## Results for crystals of space group P-3m1: bulk modulus and mean nearest-neighbour distance

Listed below are the bulk modulus and mean nearest-neighbour distance of 14 crystals of space group P-3m1. The numbers come from calculations with PET-OMAD-S as the method and UPET as the code.

```
crystal   bulk modulus (GPa)  mean nearest-neighbour distance (Å)
WMo2N3                353.36                               2.1581
Nb2VC3                283.37                               2.1545
Ti3CN2                263.97                               2.1031
ZrTiVN3               262.52                               2.1154
HfTaC2                252.83                               2.2840
Zr3HfN4               230.26                               2.2593
V2C                   217.91                               2.0064
Zr2Nb4C3              162.35                               2.2051
MgZn2N2               137.86                               2.0813
MgHg2N2               112.18                               2.3001
InAg2Au               103.49                               2.8750
Y3InAg2                66.19                               3.0948
GaIn2Te3               46.78                               3.0019
Na2InCl3               23.82                               2.8673
```

Of all crystals in the table, Y3InAg2 has the largest mean nearest-neighbour distance, at 3.0948 Å, and V2C the smallest, at 2.0064 Å. In most pairs of crystals, the one with the higher bulk modulus has the smaller mean nearest-neighbour distance. The tendency does not hold for WMo2N3 compared with V2C. With 353.36 GPa its bulk modulus is higher than the 217.91 GPa of V2C, while its mean nearest-neighbour distance of 2.1581 Å is larger than 2.0064 Å. A further exception is HfTaC2: its bulk modulus of 252.83 GPa is higher than that of MgZn2N2 (137.86 GPa), yet its mean nearest-neighbour distance of 2.2840 Å is larger than that of MgZn2N2, which is 2.0813 Å.